Calculated band gaps, crystals that contain lead

Below: band gaps for 9 crystals that contain lead, as calculated with LAK in VASP 6.6.1. Geometry: relaxed with rev-vdW-DF2 prior to the calculations recorded here. The mean atomic mass was added from the formula and did not come from the calculations.

| crystal | structure | band gap (eV) | mean atomic mass (u) |
|---|---|---|---|
| LaTaPb2O6 | Pmm2 | 2.22 | 83.03 |
| CdPbO2 | P4/nmm | 1.66 | 87.90 |
| GePbI2Cl2 | R-3m | 1.55 | 100.75 |
| SnPbTeS | R3m | 0.55 | 121.39 |
| SiPbSbAs | R3m | 0.50 | 107.99 |
| Si3Sn2Pb2C3 | R3m | 0.00 | 77.21 |
| GeSnPbC | R3m | 0.00 | 102.64 |
| SiPbBi2 | R3m | 0.00 | 163.31 |
| Si3SnPbC3 | P3m1 | 0.00 | 55.77 |

Comparing the mean atomic mass with the band gap gave no clear pattern for this set.